## Calculated mean nearest-neighbour distance and work function, films with (10-10) faces

We calculate mean nearest-neighbour distance and work function for 11 films with (10-10) faces with LDA, running VASP, and list the results below.

```
crystal,crystal structure,film,mean nearest-neighbour distance (Å),work function (eV)
AgAuSnPb(10-10),–,"7 Å, Pb at the surface",2.75,4.14
MgAg(10-10),R-3m,5.2 Å,2.65,4.01
PdRh(10-10),–,"9 Å, Rh at the surface",2.62,5.68
CuPtSn2(10-10),P-3m1,7.1 Å,2.59,4.47
Ru(10-10),–,"9 Å, Ru at the surface",2.58,5.09
Mg2PtSi(10-10),P6_3/mmc,11.0 Å,2.54,3.89
InNi(10-10),P6/mmm,14.8 Å,2.53,4.65
CuSn(10-10),NiAs type,7.1 Å,2.51,4.43
TiMoN2(10-10),P-3m1,9.7 Å,2.07,4.50
TiO(10-10),P-62m,11.4 Å,1.99,3.89
CuO(10-10),wurtzite,5.4 Å,1.80,5.96
```

The mean nearest-neighbour distance spans from 1.80 Å for CuO(10-10) to 2.75 Å for AgAuSnPb(10-10). The mean nearest-neighbour distance does not follow the work function in any clear way here.